We calculated the volume per atom and band gap of 7 crystals that contain aluminium. The method was rev-vdW-DF2, and the program was CP2K. The results fill the table below. The mean atomic mass is bookkeeping. It follows from the formula of each crystal.

```
crystal	structure	mean atomic mass (u)	volume per atom (Å³)	band gap (eV)
LiAlC	half-Heusler	15	9.86	1.13
AlBN2	P-62m	16	11.19	2.60
AlAuN2	R3m	63	12.51	0.00
AlWS4	C2/m	57	18.41	0.00
AlBP2	P-62m	25	18.93	0.00
AlBAs2	P-62m	47	21.09	0.00
AlIn2Bi2P	I-4m2	118	32.87	0.00
```

Crystals with a larger volume per atom mostly have a smaller band gap. The rule is not strict, though. AlBN2 and LiAlC go against the trend. The volume per atom is 11.19 Å³ for AlBN2 and 9.86 Å³ for LiAlC. But the band gap is 2.60 eV for AlBN2 and 1.13 eV for LiAlC, so it is larger for AlBN2. The volume per atom ranges from 9.86 Å³ for LiAlC up to 32.87 Å³ for AlIn2Bi2P.